## Crystals of three elements, calculated density, formation energy and volume per atom

For 14 crystals of three elements, the density, formation energy and volume per atom given below were calculated with MACE-MPA-0, using MACE 0.3.16. The mean atomic mass given in the table derives from the formula alone.

```json
[
  {"crystal": "CaCO3", "structure": "Ama2", "density (g/cm³)": 2.6, "mean atomic mass (u)": 20.02, "formation energy (eV/atom)": -2.413, "volume per atom (Å³)": 12.846},
  {"crystal": "YHO2", "structure": "P2_1/m", "density (g/cm³)": 4.5, "mean atomic mass (u)": 30.48, "formation energy (eV/atom)": -2.797, "volume per atom (Å³)": 11.357},
  {"crystal": "Co2Ni3Si10", "structure": "Immm", "density (g/cm³)": 4.8, "mean atomic mass (u)": 38.32, "formation energy (eV/atom)": -0.432, "volume per atom (Å³)": 13.190},
  {"crystal": "ZrTiS4", "structure": "P-4m2", "density (g/cm³)": 3.8, "mean atomic mass (u)": 44.56, "formation energy (eV/atom)": -1.119, "volume per atom (Å³)": 19.218},
  {"crystal": "Ca2Zn5Ni5", "structure": "P-3m1", "density (g/cm³)": 6.3, "mean atomic mass (u)": 58.38, "formation energy (eV/atom)": -0.234, "volume per atom (Å³)": 15.432},
  {"crystal": "TiNiGe", "structure": "Pnma", "density (g/cm³)": 7.0, "mean atomic mass (u)": 59.73, "formation energy (eV/atom)": -0.680, "volume per atom (Å³)": 14.120},
  {"crystal": "Zn3Se2S", "structure": "R3", "density (g/cm³)": 4.7, "mean atomic mass (u)": 64.36, "formation energy (eV/atom)": -0.744, "volume per atom (Å³)": 22.597},
  {"crystal": "FeNi2Pd", "structure": "Pmm2", "density (g/cm³)": 9.3, "mean atomic mass (u)": 69.91, "formation energy (eV/atom)": -0.056, "volume per atom (Å³)": 12.450},
  {"crystal": "LiAlTe2", "structure": "I-42d", "density (g/cm³)": 3.9, "mean atomic mass (u)": 72.28, "formation energy (eV/atom)": -0.746, "volume per atom (Å³)": 30.497},
  {"crystal": "Sn5Se4O", "structure": "I4/mmm", "density (g/cm³)": 5.9, "mean atomic mass (u)": 92.54, "formation energy (eV/atom)": -0.481, "volume per atom (Å³)": 25.859},
  {"crystal": "Pt2SiGe", "structure": "Cm", "density (g/cm³)": 12.8, "mean atomic mass (u)": 122.72, "formation energy (eV/atom)": -0.581, "volume per atom (Å³)": 15.973},
  {"crystal": "LuVHg", "structure": "I4mm", "density (g/cm³)": 11.2, "mean atomic mass (u)": 142.17, "formation energy (eV/atom)": 0.131, "volume per atom (Å³)": 21.035},
  {"crystal": "Pb3TeSe2", "structure": "Immm", "density (g/cm³)": 7.8, "mean atomic mass (u)": 151.19, "formation energy (eV/atom)": -0.514, "volume per atom (Å³)": 32.029},
  {"crystal": "Pb2TeSe", "structure": "P2/m", "density (g/cm³)": 7.9, "mean atomic mass (u)": 155.24, "formation energy (eV/atom)": -0.492, "volume per atom (Å³)": 32.808}
]
```

The formation energy is highest for LuVHg, at 0.131 eV/atom, and lowest for YHO2, at −2.797 eV/atom. Where the density is higher, the formation energy is mostly higher too. Although Pt2SiGe has a higher density than Ca2Zn5Ni5 (12.8 g/cm³ and 6.3 g/cm³), its formation energy of −0.581 eV/atom is lower than the −0.234 eV/atom of Ca2Zn5Ni5. For the 3 crystals that contain oxygen, the formation energy averages −1.897 eV/atom. The remaining crystals average −0.497 eV/atom.